Point defects in crystals that contain arsenic: outward shift of the neighbours, maximum shift of a host atom and defect formation energy

MACE 0.3.16 calculations at the MACE-MPA-0 level gave the outward shift of the neighbours, maximum shift of a host atom and defect formation energy of 12 point defects in crystals that contain arsenic shown in the table.

<table>
<tr><th>crystal</th><th>crystal structure</th><th>defect</th><th>mean outward shift of neighbours (Å)</th><th>max. shift of a host atom (Å)</th><th>defect formation energy (eV)</th></tr>
<tr><td>Al4BiAs3</td><td>P3m1</td><td>As vacancy (site 1 of 3), cell of 31 atoms</td><td>-0.363</td><td>0.617</td><td>3.5</td></tr>
<tr><td>AlIn5As6</td><td>P3m1</td><td>In vacancy (site 4 of 5), cell of 35 atoms</td><td>-0.351</td><td>0.367</td><td>2.3</td></tr>
<tr><td>Ga3As2P</td><td>P3m1</td><td>P vacancy, cell of 23 atoms</td><td>-0.341</td><td>0.805</td><td>2.6</td></tr>
<tr><td>In5As4P</td><td>R3m</td><td>In vacancy (site 2 of 5), cell of 29 atoms</td><td>-0.320</td><td>0.325</td><td>2.4</td></tr>
<tr><td>In5As3P2</td><td>Imm2</td><td>In vacancy (next to 4 As), cell of 29 atoms</td><td>-0.310</td><td>0.320</td><td>2.1</td></tr>
<tr><td>In2SbAs</td><td>R-3m</td><td>In vacancy, cell of 27 atoms</td><td>-0.290</td><td>0.748</td><td>0.6</td></tr>
<tr><td>Al2AsP</td><td>P3m1</td><td>Al vacancy (site 5 of 6), cell of 47 atoms</td><td>-0.197</td><td>0.459</td><td>4.2</td></tr>
<tr><td>Ca2AuAs</td><td>Immm</td><td>Au-on-Ca antisite, −3% biaxial strain in the (110) plane, cell of 32 atoms</td><td>-0.037</td><td>0.176</td><td>1.7</td></tr>
<tr><td>AlGaIn2As4</td><td>R3m</td><td>Ga-on-As antisite (next to 1 Al and 3 In), cell of 32 atoms</td><td>-0.012</td><td>0.090</td><td>1.4</td></tr>
<tr><td>GaInAsP</td><td>I2_12_12_1</td><td>Ga-on-P antisite, cell of 32 atoms</td><td>0.054</td><td>0.116</td><td>1.3</td></tr>
<tr><td>Sb2AsS2</td><td>C2/m</td><td>Sb-on-As antisite, cell of 30 atoms</td><td>0.120</td><td>0.127</td><td>0.1</td></tr>
<tr><td>FeAgAs</td><td>P4/nmm</td><td>As-on-Fe antisite, cell of 24 atoms</td><td>0.262</td><td>0.263</td><td>2.1</td></tr>
</table>

The outward shift of the neighbours and the maximum shift of a host atom tend to change in opposite directions: crystals with a larger outward shift of the neighbours mostly have a smaller maximum shift of a host atom. One exception is the In vacancy in In2SbAs. Its outward shift of the neighbours is larger than that of the In vacancy in AlIn5As6 (-0.290 Å against -0.351 Å), but its maximum shift of a host atom, 0.748 Å, is larger than that of the In vacancy in AlIn5As6, 0.367 Å.

The As-on-Fe antisite in FeAgAs and the Ga-on-As antisite in AlGaIn2As4 form another exception. Although the As-on-Fe antisite in FeAgAs has a larger outward shift of the neighbours than the Ga-on-As antisite in AlGaIn2As4 (0.262 Å and -0.012 Å), the maximum shift of a host atom of the As-on-Fe antisite in FeAgAs (0.263 Å) is larger than that of the Ga-on-As antisite in AlGaIn2As4 (0.090 Å). Of all crystals in the table, the P vacancy in Ga3As2P has the largest maximum shift of a host atom, at 0.805 Å. The Ga-on-As antisite in AlGaIn2As4 has the smallest, at 0.090 Å.

Here the defects carry no charge, and the energies are calculated for atoms exchanged with the pure elements.